For 17 crystals of two elements, the minimum direct gap, minimum optical phonon frequency and volume per atom were calculated with LDA using the unnamed plane-wave code. The results are collected in the following table. The column for mean atomic mass is computed from the formula of each crystal and is independent of the method used.

\begin{tabular}{lrrrrr}
\hline
crystal & structure & minimum direct gap (eV) & min. optical phonon at Γ (cm⁻¹) & mean atomic mass (u) & volume per atom (Å³) \\
\hline
InSe & P6\_3/mmc & 0.28 & 17.53 & 96.9 & 28.038 \\
GaS & R-3m & 1.50 & 73.03 & 50.9 & 20.631 \\
Si11Sn & R3 & 0.78 & 78.40 & 35.6 & 20.617 \\
MoSe2 & P6\_3/mmc & 1.52 & 28.63 & 84.6 & 19.406 \\
SiGe3 & C2/m & 0.30 & 62.03 & 61.5 & 21.477 \\
SnS2 & Fd-3m & 1.03 & 55.56 & 60.9 & 22.411 \\
TiO2 & rutile & 1.86 & 95.85 & 26.6 & 10.057 \\
K3Sb & Fm-3m & 0.97 & 65.51 & 59.8 & 34.334 \\
SiGe3 & P3m1 & 0.25 & 51.63 & 61.5 & 21.427 \\
BN & Fmm2 & 4.43 & 761.54 & 12.4 & 8.791 \\
HfO2 & rutile & 3.88 & 93.77 & 70.2 & 12.178 \\
Y2O3 & P-3m1 & 4.68 & 145.34 & 45.2 & 12.878 \\
Si7Ge3 & Cm & 0.80 & 90.80 & 41.4 & 20.346 \\
Si3Ge & P-4m2 & 0.50 & 116.98 & 39.2 & 20.219 \\
Al2O3 & R-3c & 6.43 & 309.37 & 20.4 & 8.323 \\
CeO2 & I4\_1/amd & 1.77 & 110.80 & 57.4 & 17.305 \\
Y2O3 & R-3c & 4.59 & 158.30 & 45.2 & 13.909 \\
\hline
\end{tabular}

- The minimum optical phonon frequency ranges from 17.53 cm⁻¹ for InSe to 761.54 cm⁻¹ for BN.
- A higher minimum optical phonon frequency mostly goes together with a smaller volume per atom in this table.
- The tendency does not hold for GaS and MoSe2: with 73.03 cm⁻¹ the minimum optical phonon frequency of GaS is higher than the 28.63 cm⁻¹ of MoSe2, while the volume per atom of GaS, 20.631 Å³, is larger than that of MoSe2, 19.406 Å³.
- The tendency likewise fails for K3Sb relative to SiGe3 (P3m1). With values of 65.51 cm⁻¹ and 51.63 cm⁻¹, the minimum optical phonon frequency of K3Sb is higher, whereas its volume per atom (34.334 Å³) is larger than that of SiGe3 (P3m1) (21.427 Å³).